The table lists the formation energy and volume per atom of 9 crystals of space group P3m1, all calculated with PBE+D3(BJ) in the unnamed code.

<table>
<tr><th>crystal</th><th>formation energy (eV/atom)</th><th>volume per atom (Å³)</th></tr>
<tr><td>Ti4Se3S5</td><td>-1.1685</td><td>19.275</td></tr>
<tr><td>V2Se3S</td><td>-0.7748</td><td>18.099</td></tr>
<tr><td>Mo2TeSe2S</td><td>-0.6319</td><td>20.085</td></tr>
<tr><td>GaIn3Se2S2</td><td>-0.5327</td><td>26.519</td></tr>
<tr><td>Ga4TeSe3</td><td>-0.4773</td><td>25.812</td></tr>
<tr><td>Ga3InTeSe3</td><td>-0.4503</td><td>26.964</td></tr>
<tr><td>Ge2TeSeS2</td><td>-0.1826</td><td>21.641</td></tr>
<tr><td>Ga2Ag2TeSe3</td><td>-0.0536</td><td>27.149</td></tr>
<tr><td>SiGeP2</td><td>-0.0520</td><td>22.762</td></tr>
</table>

The largest volume per atom belongs to Ga2Ag2TeSe3 (27.149 Å³) and the smallest to V2Se3S (18.099 Å³). The volume per atom and the formation energy largely go together: a larger volume per atom usually comes with a higher formation energy.

One exception is GaIn3Se2S2, which has a larger volume per atom than Ge2TeSeS2 (26.519 Å³ against 21.641 Å³) but a lower formation energy (-0.5327 eV/atom against -0.1826 eV/atom). The same departure appears when Ga3InTeSe3 is set against SiGeP2, since Ga3InTeSe3 has the larger volume per atom of the two (26.964 Å³ versus 22.762 Å³) while its formation energy is lower, at -0.4503 eV/atom as opposed to -0.0520 eV/atom. Among the crystals, 4 contain gallium. Their volume per atom averages 26.611 Å³, while that of the others averages 20.372 Å³.